Crystals of space group R3m and their calculated band gaps

Calculations with G0W0@PBEsol in VASP 6.6.1 have given us the band gaps of 8 crystals of space group R3m, which are set out in the table below. Before these calculations, the crystal structures had been relaxed with PBE+D3(BJ). The mean atomic mass depends only on the formula, so it is not an outcome of the calculations.

<table>
<tr><th>crystal</th><th>mean atomic mass (u)</th><th>band gap (eV)</th></tr>
<tr><td>ScBiTeSe2</td><td>107.90</td><td>1.855</td></tr>
<tr><td>Ga2PBr</td><td>62.58</td><td>1.709</td></tr>
<tr><td>Mg2AsI</td><td>62.61</td><td>1.673</td></tr>
<tr><td>In2PBr</td><td>85.13</td><td>1.642</td></tr>
<tr><td>Al2PBr</td><td>41.21</td><td>1.065</td></tr>
<tr><td>MoSe2</td><td>84.63</td><td>1.020</td></tr>
<tr><td>GaBP2</td><td>35.62</td><td>0.991</td></tr>
<tr><td>Bi2Te2Se</td><td>150.43</td><td>0.606</td></tr>
</table>

The mean atomic mass and the band gap do not appear to be connected in any clear way for these crystals.